### Calculated formation energy and density of states near the Fermi level of crystals that contain gold

Listed: formation energy and density of states near the Fermi level of 7 crystals that contain gold, computed with PBE+D3(BJ) in CP2K. Mean atomic masses are taken from the formulas, not from the calculations.

| crystal | structure | formation energy (eV/atom) | mean atomic mass (u) | DOS within 0.2 eV of the Fermi level (states/eV per atom) |
|---|---|---|---|---|
| GaAuS2 | P-6m2 | −0.180 | 82.7 | 0.3 |
| AuSn | NiAs type | −0.144 | 157.8 | 0.3 |
| InAu | R-3m | −0.113 | 155.9 | 0.4 |
| InAu | CsCl type | −0.079 | 155.9 | 0.4 |
| AuSbPI | Pmc2_1 | 0.062 | 119.2 | 0.5 |
| AgAu2Bi | P-6m2 | 0.122 | 177.7 | 0.4 |
| AuO2 | Cmcm | 0.252 | 76.3 | 0.8 |

AuO2 has the highest formation energy in the table, at 0.252 eV/atom. GaAuS2 has the lowest, at −0.180 eV/atom. Where the density of states near the Fermi level is higher, the formation energy is usually higher as well. Compare AuSbPI (density of states near the Fermi level 0.5 states/eV per atom, formation energy 0.062 eV/atom) with AgAu2Bi (density of states near the Fermi level 0.4 states/eV per atom, formation energy 0.122 eV/atom). AuSbPI has the higher density of states near the Fermi level, yet the lower formation energy.